Computed maximum atomic spin moments across crystals of space group I4/mmm

Runs with MS2 in VASP give the maximum atomic spin moments of 10 crystals of space group I4/mmm shown below. These calculations use structures relaxed earlier with PBEsol. The calculations do not produce the mean atomic mass. The formula determines it.

```
crystal     mean atomic mass (u)  max. spin moment of an atom (μB)
Ca2CrCl2O2                  33.6                               3.5
LuFe2B2C                    53.4                               1.7
FeNi2                       57.7                               2.7
Co                          58.9                               1.9
Mn3Sn                       70.9                               3.4
LaCo2As2                    81.3                               0.9
CeAu2Si2                   118.0                               0.9
LaFe2Pb2                   133.0                               2.8
LuFe2Pb2                   140.2                               2.4
FePt2                      148.7                               3.1
```

No clear trend links maximum atomic spin moment to mean atomic mass in this table.